The following table gathers 8 crystals of space group Cmmm that contain oxygen. For each of them, the lattice parameter a and effective hole mass were obtained by calculation with LAK in VASP 6.6.1.

| crystal | a (Å) | hole mass (mₑ) |
|---|---|---|
| Bi4TeSO4 | 5.615 | 0.5 |
| TiSiO4 | 6.244 | 1.7 |
| ScAsO4 | 6.414 | 1.8 |
| HfGeO4 | 6.505 | 1.7 |
| ScSbO4 | 6.639 | 1.7 |
| ScTaO4 | 6.707 | 2.1 |
| YNbO4 | 6.949 | 2.3 |
| YTaO4 | 6.960 | 2.3 |

As a broad tendency, the crystals with the larger lattice parameter a are also those with the larger effective hole mass, but the tendency admits exceptions. Exceptions exist, and ScSbO4 and ScAsO4 provide one. Although ScSbO4 has the larger lattice parameter a of the two, 6.639 Å against 6.414 Å, its effective hole mass of 1.7 mₑ is smaller than that of ScAsO4, 1.8 mₑ. The lattice parameter a spans a range from 5.615 Å for Bi4TeSO4 up to 6.960 Å for YTaO4.